This page collects the distance to the site's neighbours, change in volume per atom and density of states near the Fermi level of 8 point defects in crystals that contain ruthenium, as calculated with PBEsol in the unnamed plane-wave code.

<table>
<tr><th>crystal</th><th>crystal structure</th><th>defect</th><th>mean distance to neighbours (Å)</th><th>change in volume (%)</th><th>DOS within 0.4 eV of the Fermi level (states/eV per atom)</th></tr>
<tr><td>NbRu3</td><td>Cu3Au type</td><td>8.33% Co</td><td>2.69</td><td>-1.423</td><td>1.10</td></tr>
<tr><td>KLaRuO4</td><td>I4mm</td><td>25% N, +3% biaxial strain in the (001) plane</td><td>1.83</td><td>-0.403</td><td>0.81</td></tr>
<tr><td>Ru</td><td>hcp</td><td>6.25% V</td><td>2.65</td><td>-0.205</td><td>0.82</td></tr>
<tr><td>VRu</td><td>CsCl type</td><td>12.5% Mn</td><td>2.58</td><td>0.015</td><td>1.31</td></tr>
<tr><td>RuWO5</td><td>Amm2</td><td>5% N, +0.75% biaxial strain in the (100) plane</td><td>1.83</td><td>0.225</td><td>0.27</td></tr>
<tr><td>TiRu</td><td>CsCl type</td><td>Nb-doped, cell of 32 atoms</td><td>2.66</td><td>0.617</td><td>0.35</td></tr>
<tr><td>RuO2</td><td>P4_2/mnm</td><td>Mo-doped, cell of 24 atoms</td><td>1.95</td><td>1.282</td><td>0.66</td></tr>
<tr><td>Ru2B3</td><td>P6_3/mmc</td><td>16.7% Ga</td><td>2.21</td><td>9.934</td><td>0.31</td></tr>
</table>

On the whole, crystals with a higher density of states near the Fermi level have a smaller change in volume per atom, though the trend is not strict. This does not hold for VRu with 12.5% Mn and KLaRuO4 with 25% N. The density of states near the Fermi level of VRu with 12.5% Mn is higher (1.31 states/eV per atom against 0.81 states/eV per atom), but its change in volume per atom of 0.015 % is larger than the -0.403 % of KLaRuO4 with 25% N. Mo-doped RuO2 and RuWO5 with 5% N go against the tendency as well. With 0.66 states/eV per atom, Mo-doped RuO2 has the higher density of states near the Fermi level (the figure for RuWO5 with 5% N is 0.27 states/eV per atom), but at 1.282 % its change in volume per atom is larger than that of RuWO5 with 5% N, 0.225 %.